Table of transverse speed of sound and maximum zone-centre phonon frequency without LO shift for crystals that contain cobalt

Using LAMMPS and EAM, we obtained the transverse speed of sound and maximum zone-centre phonon frequency without LO shift of 10 crystals that contain cobalt, listed in the table that follows.

```
crystal,transverse speed of sound (km/s),"max. phonon at Γ, no LO shift (cm⁻¹)"
Fe5Co2 (C2/m),3.0,309.8
Fe6Co5Ni (Pmmm),2.8,310.2
FeCoNi2 (R-3m),2.7,308.1
Co5Pd (P-3m1),2.5,316.9
CoNiPd (P-6m2),2.2,275.6
CoNi2Pt (Cmmm),2.2,289.1
CoAg3 (Cu3Au type),2.1,200.4
CoCu2Ag2 (R3m),2.0,249.0
CoNiPt (P4/nmm),2.0,282.6
CoCuPt (P3m1),1.9,262.0
```

Crystals with a higher transverse speed of sound mostly show a higher maximum zone-centre phonon frequency without LO shift too, although not every pair need follow this. One departure concerns Fe5Co2 and Co5Pd. With 3.0 km/s, Fe5Co2 has a higher transverse speed of sound than Co5Pd with 2.5 km/s, but its maximum zone-centre phonon frequency without LO shift is lower: 309.8 cm⁻¹ compared with 316.9 cm⁻¹.

A second exception is CoAg3, which has a higher transverse speed of sound than CoCuPt (2.1 km/s against 1.9 km/s), yet its maximum zone-centre phonon frequency without LO shift is lower than that of CoCuPt (200.4 cm⁻¹ against 262.0 cm⁻¹). The transverse speed of sound is highest for Fe5Co2 (3.0 km/s) and lowest for CoCuPt (1.9 km/s).